The density and volume per atom of crystals of three elements

None of the numbers in this table were measured. They are the density and volume per atom of 18 crystals of three elements, computed with PET-MAD-S 1.6 in UPET. One column is different in kind: the mean atomic mass is simply worked out from the formula of each crystal.

| crystal | structure | density (g/cm³) | mean atomic mass (u) | volume per atom (Å³) |
|---|---|---|---|---|
| ZrNbN2 | Imma | 7.667 | 53 | 11.5 |
| AlB2N3 | Cmc2_1 | 3.469 | 15 | 7.2 |
| Sc3GaN4 | C2/c | 4.966 | 33 | 10.9 |
| Hf3SiO8 | Pmm2 | 8.839 | 58 | 10.8 |
| Ba2SiO4 | Pnma | 5.430 | 52 | 16.0 |
| SiGeO4 | P-42_1m | 5.340 | 27 | 8.5 |
| KTaO3 | Amm2 | 6.985 | 54 | 12.7 |
| Si5Ge3C4 | Pm | 4.134 | 34 | 13.6 |
| Ti3WO8 | P2/m | 5.933 | 38 | 10.6 |
| Al3BAs4 | Amm2 | 3.956 | 49 | 20.5 |
| LuYO3 | P6_3/mmc | 7.107 | 62 | 14.6 |
| Cd4HgTe5 | I-4 | 6.067 | 129 | 35.3 |
| Ta2V3Si | P6_3/mmc | 10.236 | 90 | 14.7 |
| ZrHfH4 | P4/mmm | 8.437 | 46 | 9.0 |
| PtSn3P2 | P1 | 7.367 | 102 | 23.0 |
| LiAlAg2 | P4/mmm | 6.650 | 62 | 15.6 |
| GeTeO4 | Cmmm | 6.138 | 44 | 11.9 |
| ZnAg6Sn | Pmm2 | 9.753 | 104 | 17.7 |

Crystals with a higher mean atomic mass tend to have a higher density as well. One exception is Cd4HgTe5. Its mean atomic mass of 129 u is higher than the 46 u of ZrHfH4, but its density, at 6.067 g/cm³, is lower than that of ZrHfH4, at 8.437 g/cm³. Heavier atoms would normally point to a higher density, but Cd4HgTe5 is less dense than ZrHfH4 all the same. Its atoms simply take up more space, 35.3 Å³ each rather than 9.0 Å³.